Here we turn to 9 crystals that contain selenium. Their mean nearest-neighbour distance and band gap, as calculated with PBEsol+D3(BJ)-ATM in the unnamed plane-wave code, are listed in the table that follows.

| crystal | structure | mean nearest-neighbour distance (Å) | band gap (eV) |
|---|---|---|---|
| WMoSe2S2 | P-6m2 | 2.448 | 0.6 |
| MoSe2 | P6_3/mmc | 2.505 | 0.6 |
| WSe2 | P6_3/mmc | 2.513 | 0.7 |
| AlGaIn2Se6 | P-6m2 | 2.541 | 0.0 |
| Hf4Se3S5 | Cm | 2.542 | 0.2 |
| TaSe2 | P6_3/mmc | 2.570 | 0.0 |
| NbSe2 | P6_3/mmc | 2.571 | 0.0 |
| InAgSe2 | I-42d | 2.581 | 0.0 |
| HgSe | zinc blende | 2.631 | 0.0 |

We can see a general tendency here: where the band gap is larger, the mean nearest-neighbour distance is mostly smaller. WSe2 is one case that doesn't fit. Its band gap of 0.7 eV is larger than the 0.6 eV of WMoSe2S2. Its mean nearest-neighbour distance of 2.513 Å is larger than the 2.448 Å of WMoSe2S2. The mean nearest-neighbour distance ranges from 2.448 Å for WMoSe2S2 up to 2.631 Å for HgSe.